# Data for crystals of space group R3c that contain oxygen: density, lattice parameter c and volume per atom

The following table contains calculated values of the density, lattice parameter c and volume per atom for 9 crystals of space group R3c that contain oxygen. The calculations were carried out in the unnamed code with r2SCAN+rVV10.

```
crystal,density (g/cm³),c (Å),volume per atom (Å³)
MgSiO3,4.008,12.393,8.319
ScAlO3,4.112,13.099,9.686
MgTiO3,3.945,13.692,10.116
LiTaO3,7.532,13.765,10.401
LiNbO3,4.695,13.839,10.459
MgHfO3,7.391,14.159,11.269
MgPbO3,7.778,14.268,11.934
GaBiO3,9.084,13.632,11.944
BiFeO3,8.479,13.735,12.253
```

Of the crystals listed, GaBiO3 has the highest density, at 9.084 g/cm³, and MgTiO3 the lowest, at 3.945 g/cm³. For most entries, a higher density is accompanied by a larger volume per atom. An exception is found in MgSiO3 and MgTiO3: MgSiO3 has the higher density of the two (4.008 g/cm³ against 3.945 g/cm³), yet its volume per atom is smaller than that of MgTiO3 (8.319 Å³ against 10.116 Å³). The relation used is: density = 1.6605 × mean atomic mass / volume per atom, where the mass is in u, the volume in Å³ and the density in g/cm³.